### Substitution energy and maximum atomic spin moment across oxygen-doped crystals that contain fluorine

Computed with PBE (VASP): substitution energy and maximum atomic spin moment for 8 oxygen-doped crystals that contain fluorine.

```
crystal    crystal structure                                                              defect  substitution energy (eV)  max. spin moment of an atom (μB)
Li6ClF5                 P2/m                                           O-doped, cell of 24 atoms                      3.99                               0.6
MgF2                P4_2/mnm  O-doped, +1.5% biaxial strain in the (001) plane, cell of 24 atoms                      3.87                               0.7
Ca3PbF8                 Cmmm                                           O-doped, cell of 24 atoms                      3.70                               0.4
CaCuF4                I4/mcm                                           O-doped, cell of 24 atoms                      3.11                               0.8
KAuF4                 I4/mcm                                           O-doped, cell of 24 atoms                      2.76                               0.6
Sc2H3F3                  R32                                           O-doped, cell of 32 atoms                      2.57                               0.2
BaMgCl2F2                 Cm                                           O-doped, cell of 24 atoms                      1.79                               0.6
CrF3                    R-3c                                           O-doped, cell of 32 atoms                      1.60                               2.8
```

In this set, the substitution energy shows no clear trend with the maximum atomic spin moment. O-doped CrF3 has the largest maximum atomic spin moment (2.8 μB), O-doped Sc2H3F3 the smallest (0.2 μB).

These are neutral defects. Atoms added or removed are taken from or put into the pure elements.